# Computed surface energy and mean nearest-neighbour distance for films with (0001) faces that contain copper

Listed below are the surface energy and mean nearest-neighbour distance of 9 films with (0001) faces that contain copper. All values are calculated, with PET-OMat-S as the method and UPET as the program.

```
crystal        crystal structure    film  surface energy (J/m²)  mean nearest-neighbour distance (Å)
Cu3AuO2(0001)               R-3m   5.8 Å                    0.5                                 1.91
CuS(0001)               P6_3/mmc  22.0 Å                    0.6                                 2.21
Cu2Sn3(0001)            P6_3/mmc  18.8 Å                    0.6                                 2.67
CuAu2(0001)                P-3m1  13.3 Å                    0.6                                 2.67
MgCuO3(0001)                 R-3  13.7 Å                    0.7                                 1.94
Cu3Sn(0001)             P6_3/mmc   4.3 Å                    1.0                                 2.61
Cu(0001)                     hcp  10.5 Å                    1.4                                 2.55
AlCu4(0001)                 R-3m  10.4 Å                    1.4                                 2.55
CoCu2(0001)                P-3m1   6.3 Å                    1.5                                 2.51
```

The data do not show any evident connection between the surface energy and the mean nearest-neighbour distance. Of the crystals in the table, CoCu2(0001) has the highest surface energy, at 1.5 J/m², and Cu3AuO2(0001) the lowest, at 0.5 J/m².